## A table of density and mean nearest-neighbour distance for crystals of space group C2/m that contain selenium

Here we look at 10 crystals of space group C2/m that contain selenium. For each one, rVV10 calculations in the unnamed plane-wave code gave the density and mean nearest-neighbour distance shown in the table.

| crystal | density (g/cm³) | mean nearest-neighbour distance (Å) |
|---|---|---|
| GeSnBi4Se8 | 6.8 | 2.9110 |
| PbSe | 7.3 | 2.8650 |
| InSe | 5.8 | 2.7328 |
| GePb3Se4 | 6.8 | 2.7210 |
| HfTiSe4 | 6.2 | 2.6229 |
| ZrHfV2Se8 | 5.9 | 2.5960 |
| Hf2TiSe4S2 | 6.1 | 2.5865 |
| AlSe | 3.3 | 2.4930 |
| GaSe | 4.8 | 2.4907 |
| Ga2Se2S3 | 4.0 | 2.4050 |

Start with the extremes: the mean nearest-neighbour distance is largest for GeSnBi4Se8, at 2.9110 Å, and smallest for Ga2Se2S3, at 2.4050 Å. As a rule, the higher the density, the larger the mean nearest-neighbour distance, though not without exceptions. InSe and HfTiSe4 break the rule: HfTiSe4 has a higher density (6.2 g/cm³ against 5.8 g/cm³) and still a smaller mean nearest-neighbour distance (2.6229 Å against 2.7328 Å). Not every group series is steady: AlSe 2.4930 Å, GaSe 2.4907 Å, InSe 2.7328 Å. Here the mean nearest-neighbour distance neither rises nor falls all the way.